Results for sulfur interstitials: maximum shift of a host atom and gap between filled and empty levels

For 8 sulfur interstitials, the maximum shift of a host atom and gap between filled and empty levels were calculated with PBEsol in GPAW 26.7.0. The results are given in the following table.

| crystal | crystal structure | defect | max. shift of a host atom (Å) | gap between filled and empty levels (eV) |
|---|---|---|---|---|
| Li2S | I4/mmm | S interstitial, −1% biaxial strain in the (001) plane, cell of 49 atoms | 1.031 | 2.47 |
| Zn2BeCdS4 | P3m1 | S interstitial, cell of 33 atoms | 1.116 | 1.68 |
| Na2S | antifluorite | S interstitial, cell of 49 atoms | 1.031 | 1.98 |
| Zn3SeS2 | I-4m2 | S interstitial, −1.5% biaxial strain in the (001) plane, cell of 31 atoms | 1.034 | 1.72 |
| CdZnS2 | P3m1 | S interstitial, cell of 33 atoms | 1.132 | 0.99 |
| Ga2HgS4 | I-4 | S interstitial, cell of 36 atoms | 0.783 | 1.01 |
| AlGaS3 | C2/m | S interstitial, cell of 31 atoms | 1.004 | 0.78 |
| ZnS | P6_3mc | S interstitial, cell of 33 atoms | 1.154 | 1.20 |

At 2.47 eV, the gap between filled and empty levels of the S interstitial in Li2S is the largest in this set. That of the S interstitial in AlGaS3, at 0.78 eV, is the smallest. The values of maximum shift of a host atom do not follow those of gap between filled and empty levels in any recognizable pattern here.